# Table of Fermi velocity and mean nearest-neighbour distance for crystals with the Heusler structure

For 12 crystals with the Heusler structure, we calculated the Fermi velocity and mean nearest-neighbour distance with PW91, running VASP. Here is what came out. The mean atomic mass needs no calculation, since the formula fixes it.

| crystal | mean atomic mass (u) | mean Fermi velocity (×10⁵ m/s) | mean nearest-neighbour distance (Å) |
|---|---|---|---|
| LiGa2Pt | 85.37 | 10.7 | 2.681 |
| LiMg2Ag | 40.86 | 10.4 | 2.890 |
| LiGa2Rh | 62.32 | 7.7 | 2.636 |
| LiGa2Ir | 84.65 | 7.6 | 2.644 |
| LiGa2Ru | 61.86 | 7.0 | 2.630 |
| ZrAlCu2 | 61.32 | 7.0 | 2.708 |
| RbTl2Bi | 175.80 | 5.6 | 3.592 |
| AlCu2Ru | 63.79 | 3.8 | 2.571 |
| VOs2Si | 114.87 | 2.7 | 2.595 |
| VMn2Si | 47.23 | 2.4 | 2.453 |
| VCo2Si | 49.22 | 1.8 | 2.456 |
| VCo2Sn | 71.88 | 1.5 | 2.608 |

Where the Fermi velocity is higher, the mean nearest-neighbour distance is usually larger too. The trend does not hold for LiGa2Rh compared with RbTl2Bi. With 7.7 ×10⁵ m/s against 5.6 ×10⁵ m/s, LiGa2Rh has the higher Fermi velocity, but its mean nearest-neighbour distance of 2.636 Å is smaller than that of RbTl2Bi, which is 3.592 Å.

VCo2Sn and AlCu2Ru break the tendency too, since AlCu2Ru reaches the higher Fermi velocity (3.8 ×10⁵ m/s against 1.5 ×10⁵ m/s) but ends up with the smaller mean nearest-neighbour distance (2.571 Å against 2.608 Å). If we take only the 4 crystals that contain vanadium, their mean Fermi velocity is 2.1 ×10⁵ m/s, while the rest of the table averages 7.5 ×10⁵ m/s. At the top end of the Fermi velocity column is LiGa2Pt (10.7 ×10⁵ m/s), and at the bottom end is VCo2Sn (1.5 ×10⁵ m/s).